Sheets that contain lead: calculated minimum direct gap, ionisation energy, mean nearest-neighbour distance and layer spacing

Here are the minimum direct gap, ionisation energy, mean nearest-neighbour distance and layer spacing I got for 6 sheets that contain lead. All values were calculated in GPAW 26.7.0 with PBE+D3(BJ).

```
crystal                                form  minimum direct gap (eV)  ionisation energy (eV)  mean nearest-neighbour distance (Å)  layer spacing (Å)
GePbAs2                            2 layers                    0.386                   4.685                                2.583               6.46
SnPbI6                             2 layers                    0.803                   6.056                                2.944               6.60
ZnPbSe2                            2 layers                    1.126                   5.649                                2.592               7.94
CdPbI4                             2 layers                    2.464                   6.091                                3.060               6.91
PbI2         turned 180°, I over a deeper I                    2.469                   6.234                                3.241               7.04
K2Pb3C3O9F2                        2 layers                    3.113                   5.101                                1.712              11.71
```

There was a general tendency for a larger mean nearest-neighbour distance to go with a higher ionisation energy. This did not hold for GePbAs2 compared with K2Pb3C3O9F2. With a larger mean nearest-neighbour distance of 2.583 Å against 1.712 Å, GePbAs2 still had a lower ionisation energy, 4.685 eV against 5.101 eV.